Crystals of space group Pmm2 that contain sulfur: lattice parameter a and formation energy

For 10 crystals of space group Pmm2 that contain sulfur, the table gives lattice parameter a and formation energy. The values come from PBEsol calculations run in VASP.

| crystal | a (Å) | formation energy (eV/atom) |
|---|---|---|
| CdHg3TeS3 | 3.92 | −0.116 |
| Ge2SeS | 3.83 | −0.248 |
| Zn3SnTeSe2S | 3.86 | −0.340 |
| Sn4TeSe2S | 4.22 | −0.382 |
| NiPdS2 | 3.37 | −0.386 |
| Cd3TeSeS | 4.34 | −0.500 |
| Pb2SeS | 4.25 | −0.533 |
| CaS3 | 4.22 | −0.909 |
| ZrHfSiGeS2 | 3.55 | −1.259 |
| CaZnSO | 3.62 | −1.564 |

Across these crystals, knowing the formation energy says little about the lattice parameter a. Similar formation energies (−0.382 eV/atom for Sn4TeSe2S, −0.386 eV/atom for NiPdS2) do not bring similar lattice parameters a here: 4.22 Å against 3.37 Å. Split by whether they contain tellurium, the crystals differ in mean formation energy: −0.335 eV/atom for those 4, −0.817 eV/atom for the others.